This entry records the surface energy and minimum direct gap of 14 films with (010) faces that contain oxygen. The values came from PBE calculations run in GPAW.

```
crystal,crystal structure,film,surface energy (J/m²),minimum direct gap (eV)
TiO2(010),Pnma,3.8 Å,0.3,3.62
MgHf2O5(010),Cmcm,10.3 Å,1.8,3.58
HfTiO4(010),P2_1/m,7.3 Å,0.5,3.56
La2MgTiO6(010),P2_1/c,11.3 Å,1.0,3.04
CaV2O6(010),C2/m,3.7 Å,0.3,2.60
Si3GeO8(010),Cmmm,9.1 Å,1.1,2.20
TaVO5(010),P2_1/m,5.6 Å,0.4,2.15
Mg4CdO5(010),Immm,8.8 Å,0.7,2.14
TiSnPb2O6(010),Amm2,4.0 Å,0.7,1.51
NbAlO4(010),Cmmm,9.9 Å,0.4,1.45
GeSnO4(010),P2_12_12,10.2 Å,1.1,1.42
HfSiO4(010),Cmmm,16.4 Å,1.2,1.37
Cs3ClO(010),Pnma,9.0 Å,0.1,1.17
MgZn4CdO6(010),Cm,15.1 Å,0.9,1.15
```

In this table, knowing the minimum direct gap of a crystal said little about its surface energy. Although the minimum direct gap was almost equal for MgHf2O5(010) and HfTiO4(010) (3.58 eV, 3.56 eV), the surface energy was 1.8 J/m² for MgHf2O5(010) and 0.5 J/m² for HfTiO4(010). Of the crystals in the table, TiO2(010) had the largest minimum direct gap (3.62 eV) and MgZn4CdO6(010) the smallest minimum direct gap (1.15 eV). The mean minimum direct gap was 2.93 eV among the 4 crystals that contain titanium and 1.92 eV among the rest.